For 6 crystals of space group Pnnm that contain selenium, we calculated the band gaps. The calculations used HSE06 and were carried out in VASP 6.6.1. A separate method, r2SCAN, was used to relax the structures first. The mean atomic mass needs no simulation. Each formula determines it.

| crystal | band gap (eV) | mean atomic mass (u) |
|---|---|---|
| PtSe2 | 0.000 | 118 |
| PdSe2 | 0.000 | 88 |
| InSe | 1.572 | 97 |
| FeSe2 | 1.623 | 71 |
| GaSe | 1.945 | 74 |
| AlSe | 2.342 | 53 |

The mean atomic mass and the band gap mostly pull in opposite directions. A higher mean atomic mass usually comes with a smaller band gap. The tendency does not hold for InSe and PdSe2. Of the two, InSe has the higher mean atomic mass, at 97 u compared with 88 u. But its band gap of 1.572 eV is larger than the 0.000 eV of PdSe2.